The mean nearest-neighbour distance and band gap of single layers from calculation

The table lists the mean nearest-neighbour distance and band gap of 10 single layers. All values were calculated with PBE in CP2K.

```
crystal      mean nearest-neighbour distance (Å)  band gap (eV)
Bi3SbTe6                                    3.00          0.838
Bi2Sb2Te5Se                                 2.98          0.693
In2GeTe4                                    2.95          0.000
GaSbTe2Se                                   2.86          0.000
AlI3                                        2.80          2.459
MnTe                                        2.60          0.000
Ta4WS10                                     2.46          0.000
WMo2SeS5                                    2.43          1.573
VMoS4                                       2.37          0.000
Ta2MoO8                                     1.81          1.776
```

Ta4WS10 and WMo2SeS5 are close in mean nearest-neighbour distance, with 2.46 Å and 2.43 Å. They are far apart in band gap, with 0.000 eV and 1.573 eV. A crystal's mean nearest-neighbour distance gives no clear hint of its band gap in this set. The 5 crystals that contain tellurium have a mean band gap of 0.306 eV. The others have a mean of 1.162 eV.